**Density of states near the Fermi level and change in volume per atom of point defects in crystals that contain carbon from calculation**

Calculations with PBE in Quantum ESPRESSO supply the density of states near the Fermi level and change in volume per atom of 13 point defects in crystals that contain carbon, and the table collects the results.

```
crystal    crystal structure                      defect  DOS within 0.4 eV of the Fermi level (states/eV per atom)  change in volume (%)
LiBC5                   Amm2                    16.7% Ni                                                      0.077                 -1.56
TiNb2C3                P-3m1                      3.7% N                                                      0.347                 -0.15
Ti2NbCN2               P-3m1                    11.1% Ta                                                      0.382                  0.15
CrC                rock salt   V-doped, cell of 32 atoms                                                      0.828                  0.21
HfTaNb2C4               Cmmm                     6.25% O                                                      0.303                  0.38
Nb4AlC3             P6_3/mmc                    4.17% Hf                                                      0.274                  0.42
TiC                rock salt  Ta-doped, cell of 32 atoms                                                      0.177                  0.72
SiC                rock salt                    12.5% Al                                                      0.200                  1.34
Ti5Al2C3                R-3m                      20% Nb                                                      0.368                  1.71
Ti2C                   Fd-3m                       25% B                                                      0.618                  2.17
ZrC                rock salt   P-doped, cell of 32 atoms                                                      0.175                  2.54
TaW2CN2                   Cm                     16.7% P                                                      0.283                  5.06
Hf2Al4C5                R-3m                      25% In                                                      0.130                  5.82
```

The two ends of the table in change in volume per atom are Hf2Al4C5 with 25% In, with 5.82 %, and LiBC5 with 16.7% Ni, with -1.56 %, the former having the largest change in volume per atom and the latter the smallest change in volume per atom. In this table, the change in volume per atom and the density of states near the Fermi level show no clear relation to each other. The 4 crystals that contain niobium have a mean change in volume per atom of 0.20 %, compared with 2.00 % for the remaining ones.